Calculated elastic constant C13, transverse speed of sound and mean nearest-neighbour distance for crystals of four elements

Calculations with PBE in the unnamed code gave the elastic constant C13, transverse speed of sound and mean nearest-neighbour distance listed here. The table holds 10 crystals of four elements.

| crystal | structure | C13 (GPa) | transverse speed of sound (km/s) | mean nearest-neighbour distance (Å) |
|---|---|---|---|---|
| AlGaSbAs | R3m | 25.72 | 2.730 | 2.541 |
| Sc2AlBiO6 | R3 | 105.20 | 3.343 | 2.020 |
| Y2ScAlO6 | P-6m2 | 118.04 | 4.064 | 2.026 |
| Ti2ZnGeO6 | R3 | 91.28 | 2.555 | 1.934 |
| Li2TaNbO6 | R3 | 65.92 | 3.392 | 1.959 |
| HgSnCO | R3m | 57.76 | 2.330 | 2.109 |
| Li2TaPO6 | R-3 | 136.99 | 4.618 | 1.803 |
| LiSn2BiO6 | P4/mmm | 93.06 | 3.149 | 2.188 |
| Ti3Ta3Cu2Ru4 | P-3m1 | 151.87 | 2.464 | 2.684 |
| Al4SbAsP2 | R3m | 33.96 | 3.491 | 2.439 |

Elastic constant C13 does not tell us much about mean nearest-neighbour distance here. There is no clear pattern. Group the crystals. 3 of them contain tantalum, with a mean elastic constant C13 of 118.26 GPa. The others give a mean of 75.00 GPa.